Table of degree of spin polarisation near the Fermi level, density of states near the Fermi level and net spin moment per atom for crystals of two elements

We now look at 10 crystals of two elements. Their degree of spin polarisation near the Fermi level, density of states near the Fermi level and net spin moment per atom, as given below, come from PBE calculations carried out in CP2K. The crystal structures used here had been relaxed beforehand with PBEsol.

```json
[
  {"crystal": "AlFe", "structure": "P2_13", "degree of spin polarisation (%)": 39.2, "DOS within 0.2 eV of the Fermi level (states/eV per atom)": 0.82, "net moment per atom (μB)": 0.914},
  {"crystal": "ScFe2", "structure": "cubic Laves", "degree of spin polarisation (%)": 26.6, "DOS within 0.2 eV of the Fermi level (states/eV per atom)": 0.72, "net moment per atom (μB)": 0.917},
  {"crystal": "MnGe", "structure": "P2_13", "degree of spin polarisation (%)": 33.4, "DOS within 0.2 eV of the Fermi level (states/eV per atom)": 0.40, "net moment per atom (μB)": 1.004},
  {"crystal": "CoPd", "structure": "R-3m", "degree of spin polarisation (%)": 73.3, "DOS within 0.2 eV of the Fermi level (states/eV per atom)": 1.05, "net moment per atom (μB)": 1.085},
  {"crystal": "FeMo", "structure": "Cmme", "degree of spin polarisation (%)": 4.5, "DOS within 0.2 eV of the Fermi level (states/eV per atom)": 0.72, "net moment per atom (μB)": 1.103},
  {"crystal": "CoPd", "structure": "WC type", "degree of spin polarisation (%)": 72.6, "DOS within 0.2 eV of the Fermi level (states/eV per atom)": 0.98, "net moment per atom (μB)": 1.128},
  {"crystal": "CoPd", "structure": "NiAs type", "degree of spin polarisation (%)": 73.5, "DOS within 0.2 eV of the Fermi level (states/eV per atom)": 0.99, "net moment per atom (μB)": 1.130},
  {"crystal": "CoO", "structure": "rock salt", "degree of spin polarisation (%)": 80.1, "DOS within 0.2 eV of the Fermi level (states/eV per atom)": 1.87, "net moment per atom (μB)": 1.466},
  {"crystal": "Fe2Ni", "structure": "antifluorite", "degree of spin polarisation (%)": 75.2, "DOS within 0.2 eV of the Fermi level (states/eV per atom)": 1.05, "net moment per atom (μB)": 2.174},
  {"crystal": "Fe7Co", "structure": "Cmmm", "degree of spin polarisation (%)": 24.7, "DOS within 0.2 eV of the Fermi level (states/eV per atom)": 0.83, "net moment per atom (μB)": 2.224}
]
```

- The highest density of states near the Fermi level in the table belongs to CoO (1.87 states/eV per atom). The lowest density of states near the Fermi level belongs to MnGe (0.40 states/eV per atom).
- Crystals with a higher density of states near the Fermi level mostly have a higher degree of spin polarisation near the Fermi level as well, although this is a tendency rather than a strict rule.
- Not every pair follows this. Although Fe7Co has a higher density of states near the Fermi level than MnGe (0.83 states/eV per atom against 0.40 states/eV per atom), its degree of spin polarisation near the Fermi level is lower (24.7 % against 33.4 %).
- The mean density of states near the Fermi level is 1.14 states/eV per atom among the 5 crystals that contain cobalt and 0.74 states/eV per atom among the rest.